The table lists the maximum gap near the Fermi level and change in volume per atom of 11 point defects in crystals that contain mercury, as calculated at the PBEsol level with the unnamed code.

```
crystal       crystal structure                                                                defect  max. gap near the Fermi level (eV)  change in volume (%)
MgCd2Hg2Te5               I-4m2                                            Se-doped, cell of 30 atoms                                0.25                 −1.17
MgHgS2                       Cm                                            Zn-doped, cell of 32 atoms                                0.99                 −0.98
AgHgAsS3                     Cc                                                               16.7% P                                0.54                 −0.92
Cd2HgS3                    Imm2  Al-doped, −0.75% biaxial strain in the (001) plane, cell of 30 atoms                                0.52                 −0.52
Zn2CdHgSe2S2                 Pm                                            In-doped, cell of 32 atoms                                0.41                  0.88
Zn5HgSeS5                  P3m1                                            Cl-doped, cell of 48 atoms                                0.62                  1.43
ZnCd3HgSe5                   Cm                                            Br-doped, cell of 40 atoms                                0.20                  1.65
Cd4Hg2SeS5                   Cm                                            Te-doped, cell of 36 atoms                                0.25                  1.80
Ga2HgSe4                    I-4                                            Br-doped, cell of 35 atoms                                0.92                  2.43
ZnCdHg2Te4                  I-4                                            Bi-doped, cell of 32 atoms                                0.30                  2.54
ZnHgS2                   P6_3mc                                            Cl-doped, cell of 32 atoms                                0.30                  2.66
```

For the crystals listed, the change in volume per atom does not follow the maximum gap near the Fermi level in any evident way. Of all entries, Zn-doped MgHgS2 has the largest maximum gap near the Fermi level and Br-doped ZnCd3HgSe5 the smallest, with 0.99 eV and 0.20 eV respectively.